### Crystals that contain zinc: minimum direct gap and elastic constant C44

Given below: minimum direct gap and elastic constant C44 of 10 crystals that contain zinc. All values were calculated with PBEsol, using Quantum ESPRESSO 7.5.

| crystal | structure | minimum direct gap (eV) | C44 (GPa) |
|---|---|---|---|
| ZrZnO3 | R3c | 3.70 | 68 |
| Mg3ZnO4 | P4/mmm | 3.54 | 126 |
| MgZnO2 | P4/mmm | 2.88 | 111 |
| ZnO | rock salt | 2.31 | 84 |
| TiZnN2 | P3m1 | 1.38 | 46 |
| SrZnNF | P4/nmm | 1.37 | 13 |
| ZnSe | P4_2/mnm | 1.36 | 21 |
| MgZn3O4 | P-43m | 1.28 | 66 |
| Zn3CdTe4 | P-43m | 1.01 | 28 |
| MgZn3TeS3 | P3m1 | 0.30 | 21 |

The minimum direct gap tends to be larger where the elastic constant C44 is higher. Counterexample: Zn3CdTe4 and SrZnNF. Elastic constant C44: 28 GPa and 13 GPa. Minimum direct gap: 1.01 eV and 1.37 eV. So Zn3CdTe4 has the higher elastic constant C44 and yet the smaller minimum direct gap. The tendency fails for MgZnO2 and ZrZnO3 too: with 111 GPa against 68 GPa, MgZnO2 has the higher elastic constant C44, but with 2.88 eV against 3.70 eV, its minimum direct gap is smaller than that of ZrZnO3. For the 5 crystals that contain oxygen, the elastic constant C44 averages 91 GPa. For the remaining crystals it averages 26 GPa.